On the maximum atomic spin moments of crystals of space group I4/mmm

In this table you will find 7 crystals of space group I4/mmm. I computed their maximum atomic spin moments with OFR2, running VASP. I should add that the structures themselves were relaxed earlier with PBEsol, not with the method used for these values. I have included the mean atomic mass, but it was not calculated in the same sense as the other columns. It comes from the formula alone.

<table>
<tr><th>crystal</th><th>mean atomic mass (u)</th><th>max. spin moment of an atom (μB)</th></tr>
<tr><td>Gd2SbO2</td><td>94</td><td>6.641</td></tr>
<tr><td>Mn3N2</td><td>39</td><td>2.850</td></tr>
<tr><td>Fe3N2</td><td>39</td><td>2.318</td></tr>
<tr><td>CoNi8</td><td>59</td><td>1.812</td></tr>
<tr><td>CoCu8</td><td>63</td><td>1.559</td></tr>
<tr><td>Co3N2</td><td>41</td><td>1.008</td></tr>
<tr><td>Al8CoNiPt2Ru4</td><td>70</td><td>0.850</td></tr>
</table>

If we sort the table by maximum atomic spin moment, Al8CoNiPt2Ru4 comes at one end with 0.850 μB and Gd2SbO2 at the other with 6.641 μB. If there is a connection between maximum atomic spin moment and mean atomic mass in these crystals, the table does not show it clearly. Among the 4 crystals that contain cobalt, the maximum atomic spin moment averages 1.307 μB. Among the others it averages 3.936 μB.